## Lattice parameter b and minimum optical phonon frequency across a set of crystals of space group Pnma that contain silicon

The 10 crystals of space group Pnma that contain silicon in the following table are characterised by their lattice parameter b and minimum optical phonon frequency, each value being the result of a calculation with PBE in the unnamed code.

```
crystal,b (Å),min. optical phonon at Γ (cm⁻¹)
ZrSi,3.80,147.01
IrSi,3.27,81.51
SrCaSi,4.94,70.28
TiSi,3.65,166.82
ZrPtSi,3.93,75.26
TiPtSi,3.82,73.90
HfSi,3.79,106.58
HfPtSi,3.91,71.68
NiSi,3.34,150.98
HfPdSi,3.89,91.79
```

The highest minimum optical phonon frequency in the table belongs to TiSi and the lowest to SrCaSi, the two values being 166.82 cm⁻¹ and 70.28 cm⁻¹. The lattice parameter b broadly moves against the minimum optical phonon frequency, so that crystals whose minimum optical phonon frequency is higher tend to have a lattice parameter b that is smaller. A departure from this tendency is seen for ZrSi and IrSi. Of the two, ZrSi has the higher minimum optical phonon frequency, 147.01 cm⁻¹ compared with 81.51 cm⁻¹, whereas its lattice parameter b, 3.80 Å, is larger than the 3.27 Å of IrSi. Although the minimum optical phonon frequency of SrCaSi (70.28 cm⁻¹) is close to that of HfPtSi (71.68 cm⁻¹), the two are clearly apart in lattice parameter b, with 4.94 Å against 3.91 Å.